For 17 crystals that contain titanium, the transverse speed of sound and density were computed with UPET 0.3.1 using PET-OMAD-S. The values are collected in the table below. The column for mean atomic mass stands apart from the others, being derived from the formula rather than calculated.

```
crystal        structure  transverse speed of sound (km/s)  density (g/cm³)  mean atomic mass (u)
Ti5Pt3Si8             Pm                             2.471            7.586                  65.6
TiPdSi2           Pmn2_1                             2.837            6.208                  52.6
TiAl2Ag           P4/mmm                             3.078            5.494                  52.4
Ti2NbVSi4           Pmmm                             3.120            5.155                  44.0
TiAlRu2          Heusler                             3.380            8.440                  69.2
Ti3W3Si4            Amm2                             3.489            9.390                  80.7
Hf3Ti2TaN6          C2/m                             3.561           11.717                  74.7
TiFe           CsCl type                             3.576            6.942                  51.9
ZrTi2TaSi4Ge4       C222                             3.754            6.945                  64.2
ZrHfTi2Nb2N6        P3m1                             4.059            8.397                  52.9
Ti4Mo3N7            C2/m                             4.192            7.156                  41.2
Ti3AlN4             P3m1                             4.378            4.088                  28.3
TiMo3C4             C2/m                             4.384            7.910                  48.0
Ti3Mo3P4C2         P-3m1                             4.394            6.185                  48.3
TiMoCN               R3m                             4.736            7.200                  42.5
TiNb2B6             R-3m                             5.771            6.214                  33.2
Ti2Al3C4        P6_3/mmc                             6.028            3.887                  25.0
```

The highest transverse speed of sound in the table, 6.028 km/s, belongs to Ti2Al3C4, whereas Ti5Pt3Si8 has the lowest, 2.471 km/s. The table shows a general tendency for the mean atomic mass to decrease with increasing transverse speed of sound, even if individual crystals depart from it. A comparison of ZrHfTi2Nb2N6 with Ti2NbVSi4 runs the other way. With 4.059 km/s against 3.120 km/s, the transverse speed of sound of ZrHfTi2Nb2N6 is higher, while its mean atomic mass, 52.9 u against 44.0 u, is higher. A further exception is provided by Hf3Ti2TaN6 and TiPdSi2. Although Hf3Ti2TaN6 has the higher transverse speed of sound (3.561 km/s against 2.837 km/s), its mean atomic mass is higher than that of TiPdSi2 (74.7 u against 52.6 u). Taken together, the 4 crystals that contain carbon reach a mean transverse speed of sound of 4.886 km/s. For the remaining crystals the mean is 3.667 km/s.